### Lattice thermal conductivity at 300 K, volume per atom and minimum direct gap of crystals that contain boron

The following values of the lattice thermal conductivity at 300 K, volume per atom and minimum direct gap refer to 7 crystals that contain boron and were obtained from PBEsol calculations performed with VASP 6.6.1.

```
crystal         lattice thermal conductivity at 300 K (W/(m K))  volume per atom (Å³)  minimum direct gap (eV)
AlBAs2 (P3m1)                                                44                  18.1                      0.2
GaB3P4 (P-43m)                                               94                  13.5                      0.3
B3BiAs2 (P3m1)                                              147                  15.7                      0.7
B4PN3 (P-43m)                                               145                   7.3                      1.5
BAs (R-3m)                                                  202                  13.8                      1.9
AlB2N3 (Imm2)                                               154                   7.2                      3.1
Al3BN4 (P-43m)                                              105                   9.2                      3.2
```

At the upper end of the volume per atom values stands AlBAs2, with 18.1 Å³. At the lower end stands AlB2N3, with 7.2 Å³. The volume per atom and the minimum direct gap tend to move in opposite directions: where the volume per atom is larger, the minimum direct gap is mostly smaller. B3BiAs2 and GaB3P4 illustrate that the relation is not strict: B3BiAs2 has the larger volume per atom of the two (15.7 Å³ against 13.5 Å³), yet the larger minimum direct gap (0.7 eV against 0.3 eV). For the subset of 3 crystals that contain nitrogen, the average volume per atom amounts to 7.9 Å³, whereas the other crystals give an average of 15.3 Å³.